Below are the degree of spin polarisation near the Fermi level, mean nearest-neighbour distance, formation energy and net spin moment per atom of 6 crystals of space group P6_3/mmc that contain silicon. None of these numbers are measured. They come from PBEsol calculations done in GPAW 26.7.0.

| crystal | degree of spin polarisation (%) | mean nearest-neighbour distance (Å) | formation energy (eV/atom) | net moment per atom (μB) |
|---|---|---|---|---|
| MnSi | 15.3 | 2.273 | 0.311 | 1.0 |
| Fe2Si | 40.6 | 2.332 | −0.330 | 1.0 |
| MnCoSi | 22.7 | 2.333 | −0.455 | 0.8 |
| MnFeSi | 8.7 | 2.338 | −0.362 | 0.9 |
| Fe3Si | 0.1 | 2.463 | −0.295 | 1.2 |
| VPtSi | 10.0 | 2.505 | −0.589 | 0.1 |

Of all the entries, VPtSi comes out with the largest mean nearest-neighbour distance (2.505 Å) and MnSi with the smallest (2.273 Å). In most cases, a crystal whose degree of spin polarisation near the Fermi level is higher has a mean nearest-neighbour distance that is smaller. Fe2Si goes against this. Its degree of spin polarisation near the Fermi level is higher than that of MnSi (40.6 % against 15.3 %), yet its mean nearest-neighbour distance is larger (2.332 Å against 2.273 Å).